# Crystals that contain strontium: maximum atomic spin moment, formation energy and band gap on the k-point mesh

The table holds calculated maximum atomic spin moment, formation energy and band gap on the k-point mesh. It covers 15 crystals that contain strontium. The calculations used PBE+U in VASP 6.6.1. Zero stands for any gap under 0.1 eV. The mass column needs no calculation. The formula fixes it.

```
crystal               mean atomic mass (u)  max. spin moment of an atom (μB)  formation energy (eV/atom)  gap on the k-point mesh (eV)
SrMnFeF7 (C2)                         33.1                               4.7                       -3.20                           2.1
Sr2CaCr2O7 (Cmcm)                     35.9                               2.0                       -2.69                           1.0
Sr4Cr6MoO16 (C2)                      37.6                               2.9                       -2.38                           1.4
Sr2ScFeO5 (Ima2)                      39.6                               4.2                       -3.02                           2.8
Sr2CrCu2O5 (Immm)                     43.4                               3.5                       -1.96                           0.0
Sr4Cr2O7 (Cmce)                       43.6                               2.9                       -2.79                           1.5
Sr3VRu2O9 (P6_3/mmc)                  44.0                               1.0                       -2.45                           0.0
Sr4V2AgO9 (Fmm2)                      44.0                               0.7                       -2.66                           0.0
Sr4Cr2InO9 (Fmm2)                     44.6                               2.5                       -2.66                           0.0
Sr2LaNi3O7 (Pmm2)                     46.3                               1.7                       -2.22                           0.0
Ba5SrMn6O18 (P-6m2)                   46.4                               3.0                       -2.49                           1.7
Sr2GdMn3O7 (Pmmm)                     46.9                               6.8                       -2.64                           0.0
Ba3SrV2O9 (P6_3/mmc)                  49.7                               0.0                       -2.96                           2.1
Sr4TaCoO8 (Cmmm)                      51.3                               0.0                       -2.99                           1.9
Sr2GdMoO6 (P2_1/c)                    52.4                               6.8                       -3.07                           1.3
```

In most cases a larger band gap on the k-point mesh goes with a lower formation energy. This is a tendency, not a law. An exception: Sr4Cr6MoO16 has a larger band gap on the k-point mesh than Sr4V2AgO9 (1.4 eV against 0.0 eV). Its formation energy is higher all the same (-2.38 eV/atom against -2.66 eV/atom). The formation energy is highest for Sr2CrCu2O5, -1.96 eV/atom, and lowest for SrMnFeF7, -3.20 eV/atom.